For 11 crystals that contain indium, we worked out the band gap and effective electron mass. The method was LDA, and the program was CP2K 2026.2. The table shows the values. Before these calculations, the structures had been relaxed with a different method, PBEsol. Unlike the other columns, the mean atomic mass is not calculated. It is taken from the formula.

```
crystal            mean atomic mass (u)  band gap (eV)  electron mass (mₑ)
Al3In3As5P (Cm)                    69.2            0.6               0.052
Al4In3As4P3 (R3m)                  60.4            0.7               0.078
Al2GaIn2P5 (R3m)                   50.8            0.9               0.118
Ga4InBN6 (P3m1)                    40.7            0.9               0.196
Ga3InO6 (Cm)                       42.0            1.7               0.209
ScAl3In2N6 (P31m)                  36.6            2.2               0.316
YSc3AlInN6 (Pmm2)                  37.5            0.7               0.350
Al3In2P5 (R3m)                     46.5            1.0               0.350
YSc4In2N7 (Cm)                     42.6            0.7               0.362
ScAl2InO6 (P-3m1)                  31.0            2.8               0.453
Sc3AlInN5 (Cm)                     34.7            1.1               0.502
```

The largest band gap belongs to ScAl2InO6, with 2.8 eV. The smallest band gap belongs to Al3In3As5P, with 0.6 eV. Crystals with a higher mean atomic mass mostly have a smaller band gap. This is a trend, not a strict rule. Al3In2P5 does not fit the trend when compared with YSc3AlInN6. It has the higher mean atomic mass of the two (46.5 u and 37.5 u). However, its band gap is larger (1.0 eV and 0.7 eV). A similar mean atomic mass does not mean a similar band gap. Ga3InO6 and YSc4In2N7 have 42.0 u and 42.6 u for mean atomic mass. For band gap they have 1.7 eV and 0.7 eV. Taking only the 4 crystals that contain phosphorus, the mean band gap is 0.8 eV. Taking all the others, it is 1.4 eV.